**Crystals of space group I-42m that contain sulfur and their lattice parameter a and density**

This table collects calculated lattice parameter a and density for 13 crystals of space group I-42m that contain sulfur, obtained with MACE-MPA-0 as implemented in MACE. Mean atomic masses were obtained from the formulas, not from the calculations.

| crystal | a (Å) | mean atomic mass (u) | density (g/cm³) |
|---|---|---|---|
| Li3PS4 | 5.63 | 22.50 | 1.89 |
| LiMg2InS4 | 5.71 | 37.33 | 2.67 |
| Li2MnSnS4 | 5.61 | 39.47 | 2.97 |
| AlGaCu2S4 | 5.32 | 44.00 | 3.84 |
| ZnGa2S4 | 5.26 | 47.58 | 3.65 |
| Zr3TiS8 | 6.21 | 48.17 | 3.85 |
| MnCu2SnS4 | 5.52 | 53.62 | 4.32 |
| NiCu2SnS4 | 5.35 | 54.09 | 4.68 |
| Zr2HfTiS8 | 6.21 | 55.44 | 4.46 |
| MnAg2SnS4 | 5.67 | 64.70 | 4.49 |
| GaTlCu2S4 | 5.56 | 66.18 | 5.24 |
| MnAu2GeS4 | 5.54 | 81.22 | 6.24 |
| MnAu2SnS4 | 5.73 | 86.98 | 6.30 |

Between lattice parameter a and mean atomic mass, the table shows no evident trend.